Each row of the table is one of 7 crystals that contain tin, and the columns give the band gap and elastic constant C13. These values were obtained by calculation with PBE in GPAW 26.7.0.

```
crystal          band gap (eV)  C13 (GPa)
Si6GeSn (P-42m)            0.2      48.72
Si5Sn (I-4m2)              0.3      49.76
MgSnN2 (P-4m2)             0.8      95.44
MgSnS2 (P4/mmm)            0.0      22.78
SnPbTe3 (R3m)              0.0      22.71
Si7Sn (P-4m2)              0.3      51.64
Si6SnC (R3m)               0.0      47.25
```

Scanning the elastic constant C13 column, you will find the largest value for MgSnN2, at 95.44 GPa, and the smallest for SnPbTe3, at 22.71 GPa. A crystal with a larger band gap will, more often than not, also have a higher elastic constant C13. It is common for PBE to give band gaps below the measured values.